Point defects in crystals that contain tin compared by change in volume per atom, substitution energy and distance to the site's neighbours

Calculations with PET-MAD-S 1.6 in UPET provide the change in volume per atom, substitution energy and distance to the site's neighbours of the 9 point defects in crystals that contain tin shown in the table below.

| crystal | crystal structure | defect | change in volume (%) | substitution energy (eV) | mean distance to neighbours (Å) |
|---|---|---|---|---|---|
| Rb4Au7Sn2 | R-3m | Cs-doped, cell of 26 atoms | 0.5 | -0.1 | 3.902 |
| AuPtSn4 | R-3m | Pb-doped, cell of 24 atoms | 0.9 | 0.1 | 3.155 |
| Nb3Sn | Pm-3n | Al-doped, cell of 32 atoms | -0.7 | -0.1 | 2.904 |
| Cu2SnBi | P-6m2 | In-doped, cell of 32 atoms | -0.1 | -0.1 | 2.773 |
| Si3Ge4Sn | Amm2 | Sb-doped, −2% biaxial strain in the (001) plane, cell of 32 atoms | 0.1 | 0.3 | 2.604 |
| Si7Sn | P-43m | In-doped, cell of 32 atoms | 1.9 | 0.6 | 2.577 |
| Si3Ge4Sn3 | Cm | P-doped, cell of 30 atoms | 0.1 | -0.1 | 2.562 |
| SiSnC2 | R3m | In-doped, cell of 28 atoms | 3.0 | 2.0 | 2.258 |
| HfSnO4 | Cmmm | Si-doped, cell of 24 atoms | -4.9 | 4.0 | 1.855 |

At the extremes of the table are In-doped SiSnC2, whose change in volume per atom of 3.0 % is the largest change in volume per atom listed, and Si-doped HfSnO4, whose change in volume per atom of -4.9 % is the smallest change in volume per atom. The substitution energy and the change in volume per atom show no discernible correlation here. Separating out the 4 crystals that contain silicon gives a mean change in volume per atom of 1.3 % for this group and -0.9 % for the others. Only neutral defects are treated here, and their energies are referenced to the pure elements with which atoms are exchanged.